A survey of effective hole mass and formation energy in crystals that contain gallium

The table below lists the effective hole mass and formation energy of 9 crystals that contain gallium, all calculated with PBE in VASP.

| crystal | structure | hole mass (mₑ) | formation energy (eV/atom) |
|---|---|---|---|
| Ba2VGaO6 | Pmm2 | 1.416 | -2.449 |
| YGaN2 | Pmc2_1 | 1.215 | -0.911 |
| YAl2GaN4 | Cmmm | 0.619 | -0.800 |
| YScGaN3 | Pmmm | 0.418 | -1.087 |
| GaInBP3 | Cm | 0.346 | -0.075 |
| ScAlGa2N4 | P4mm | 0.319 | -0.711 |
| GaIn2BN4 | Pm | 0.240 | 0.036 |
| Al5Ga2As5P2 | R3m | 0.218 | -0.478 |
| Al4Ga3As6P | Cm | 0.174 | -0.436 |

As a rule, crystals with a higher formation energy tend to have a smaller effective hole mass, though the tendency is not strict. The tendency breaks down for GaInBP3 and Al5Ga2As5P2: GaInBP3 has the higher formation energy of the two (-0.075 eV/atom against -0.478 eV/atom), yet its effective hole mass (0.346 mₑ) is larger than that of Al5Ga2As5P2 (0.218 mₑ). The formation energy spans a range from -2.449 eV/atom for Ba2VGaO6 to 0.036 eV/atom for GaIn2BN4.